**Films that contain germanium and their band gap, ionisation energy and electron affinity**

For 13 films that contain germanium we compute the band gap, ionisation energy and electron affinity with PBE, using VASP, and collect the results in the table below. The geometries rest on PBEsol, with which we relax each crystal before the calculations reported here.

| crystal | crystal structure | film | band gap (eV) | ionisation energy (eV) | electron affinity (eV) |
|---|---|---|---|---|---|
| TiGeO4(010) | Cmmm | 12.9 Å | 1.4 | 7.8 | 6.39 |
| GeS2(110) | I-42d | 9.8 Å | 2.0 | 6.6 | 4.60 |
| Ge2Sb2Te5(100) | P-1 | 10.2 Å | 0.2 | 4.5 | 4.26 |
| Ge2SnTe2Se(11-20) | P3m1 | 8.3 Å | 0.6 | 4.6 | 4.02 |
| Ge5Te4S(010) | Cm | 8.2 Å | 0.6 | 4.6 | 4.01 |
| Ge4SnTe5(010) | Cm | 8.4 Å | 0.5 | 4.5 | 4.00 |
| GeSn2C(11-20) | R3m | 3.9 Å | 0.5 | 4.5 | 3.99 |
| Ge2SnSe3(11-20) | P3m1 | 4.0 Å | 1.0 | 4.8 | 3.78 |
| Ge3Sn(11-20) | P3m1 | 8.3 Å, H-capped | 1.2 | 4.6 | 3.47 |
| Si3Ge(100) | Fmm2 | 5.8 Å, H-capped | 1.7 | 5.1 | 3.44 |
| SiGe(010) | Cm | 7.9 Å, H-capped | 1.2 | 4.6 | 3.44 |
| MgGeN2(100) | Pna2_1 | 5.5 Å | 1.5 | 4.9 | 3.36 |
| Si2Ge(11-20) | P3m1 | 5.9 Å, H-capped | 1.5 | 4.8 | 3.26 |

As a rule, though not without exception, the crystals with the higher ionisation energy also show the larger band gap. TiGeO4(010) and Si3Ge(100) depart from the trend. With an ionisation energy of 7.8 eV, TiGeO4(010) exceeds Si3Ge(100) (5.1 eV), yet the band gap of TiGeO4(010), 1.4 eV, is smaller than that of Si3Ge(100), 1.7 eV. The band gap spans a range from 0.2 eV for Ge2Sb2Te5(100) to 2.0 eV for GeS2(110).